### Ionisation energy and band gap across films that contain tellurium

Here are 16 films that contain tellurium with their ionisation energy and band gap. The values come from HSE06@PBE calculations run in GPAW 26.7.0. The crystal structures were relaxed with PBEsol beforehand.

| crystal | crystal structure | film | ionisation energy (eV) | band gap (eV) |
|---|---|---|---|---|
| Y2TeO6(10-11) | R-3 | 9.8 Å | 7.334 | 4.73 |
| TeO2(010) | P2_12_12_1 | 7.4 Å | 6.645 | 4.42 |
| Zn2TeS(11-20) | R3m | 6.1 Å | 6.065 | 2.58 |
| Cs2TeI6(111) | Fm-3m | 6.7 Å | 6.160 | 2.29 |
| CaPbTeS(11-20) | – | 9 Å, S at the surface | 4.894 | 2.09 |
| Cd2TeSe(11-20) | R3m | 8.9 Å | 5.912 | 2.07 |
| ZnCd2Te3(010) | Imm2 | 13.5 Å | 5.569 | 2.06 |
| GaAgTe2(110) | I-42d | 8.9 Å | 5.612 | 1.93 |
| CsInTe3(010) | P2_1/c | 13.3 Å | 4.626 | 1.83 |
| GeSnTeS(11-20) | R3m | 4.2 Å | 5.167 | 1.55 |
| LiSbTe2(11-20) | P-3m1 | 4.3 Å | 4.808 | 1.44 |
| Ge3Te2S(010) | Cm | 8.1 Å | 4.976 | 1.14 |
| Ge4Sn2Te3Se3(010) | Cm | 12.5 Å | 4.710 | 0.83 |
| Sn2PbTe2Se(11-20) | P3m1 | 6.6 Å | 4.561 | 0.65 |
| Ge2SnTe2Se(11-20) | P3m1 | 6.3 Å | 4.728 | 0.63 |
| Ge3Sn2Te3S2(010) | Cm | 6.2 Å | 4.574 | 0.59 |

As a rule, though with exceptions, the band gap is larger where the ionisation energy is higher. This does not hold for GaAgTe2(110) and CaPbTeS(11-20), though: the ionisation energy of GaAgTe2(110) is higher (5.612 eV compared with 4.894 eV), yet its band gap is smaller than that of CaPbTeS(11-20) (1.93 eV compared with 2.09 eV). The same thing happens with Ge3Te2S(010) and CsInTe3(010). With 4.976 eV, Ge3Te2S(010) has the higher ionisation energy (against 4.626 eV for CsInTe3(010)), but its band gap is smaller: 1.14 eV against 1.83 eV. Mean band gap: 0.85 eV for the 5 crystals that contain tin, 2.42 eV for all others. The largest band gap belongs to Y2TeO6(10-11) (4.73 eV), the smallest to Ge3Sn2Te3S2(010) (0.59 eV).